# Formation energy and volume per atom for a set of crystals of three elements

This table holds calculated values of the formation energy and volume per atom for 14 crystals of three elements. All calculations used PET-MAD-S 1.6 and were run in UPET.

```
crystal   structure  formation energy (eV/atom)  volume per atom (Å³)
HfNb3N4        R-3m                      −1.337                  11.0
Al5InN6        P3m1                      −1.326                  11.2
AlBN2        Pmn2_1                      −1.199                   8.0
Zr3Si3N8       R-3m                      −1.153                  11.1
Nb4AsP3          P1                      −1.025                  16.4
HfGeN2         C2/m                      −0.906                  13.3
Sc2ZnPd     Heusler                      −0.676                  18.1
ScIrSi3        I4mm                      −0.662                  16.1
PdSnBr6         R-3                      −0.651                  28.5
ZnPb2S3       P-3m1                      −0.633                  22.8
HfTi7Si8       Pmmm                      −0.518                  14.9
In7AsP6         R3m                      −0.373                  26.1
K2PtSi2       P-3m1                      −0.068                  37.7
LiGa2Ge     Heusler                       0.036                  17.6
```

The volume per atom ranges from 8.0 Å³ for AlBN2 to 37.7 Å³ for K2PtSi2. As a rule, the formation energy tends to be higher where the volume per atom is larger. Against the tendency, the formation energy of Sc2ZnPd is lower than that of HfTi7Si8 (−0.676 eV/atom against −0.518 eV/atom), even though Sc2ZnPd has the larger volume per atom (18.1 Å³ against 14.9 Å³). Splitting the table helps here: 5 crystals contain nitrogen, with a mean volume per atom of 10.9 Å³, while the other crystals average 22.0 Å³.